### Calculated formation energy, bulk modulus and elastic constant C13 of crystals that contain copper

For 12 crystals that contain copper, the formation energy, bulk modulus and elastic constant C13 given here were calculated with PBEsol, using the unnamed plane-wave code.

| crystal | formation energy (eV/atom) | bulk modulus (GPa) | C13 (GPa) |
|---|---|---|---|
| Ta2CuRh (I4/mmm) | -0.1587 | 227 | 176.77 |
| Nb3Co2Cu (P4/mmm) | -0.0268 | 205 | 167.89 |
| CuRu5 (P-6m2) | 0.0902 | 298 | 167.24 |
| AlCu2Ag (P4mm) | -0.0800 | 135 | 128.83 |
| NiCuSn (I4mm) | -0.0537 | 138 | 115.72 |
| ZrAlCuAg (P4mm) | -0.2056 | 124 | 114.49 |
| InCu6Sn (P-6m2) | -0.0143 | 129 | 99.64 |
| Cu6TeSeS4 (P3m1) | -0.1570 | 87 | 77.53 |
| CuAu5Sn6 (P-3m1) | -0.1963 | 91 | 65.52 |
| Cu2HgSiSe4 (I-42m) | -0.2791 | 69 | 59.17 |
| SrCu2S2 (I4/mmm) | -0.9650 | 81 | 53.64 |
| Mg2AlCuSe4 (I-42m) | -0.8906 | 58 | 49.79 |

As a rule, though with some exceptions, the crystals with the higher elastic constants C13 also have the higher bulk moduli. For Ta2CuRh (elastic constant C13 176.77 GPa, bulk modulus 227 GPa) and CuRu5 (elastic constant C13 167.24 GPa, bulk modulus 298 GPa), the tendency fails: the higher elastic constant C13 belongs to Ta2CuRh, yet its bulk modulus is lower. The calculations say nothing about whether all of these crystals can be made. A number of them are known only in theory.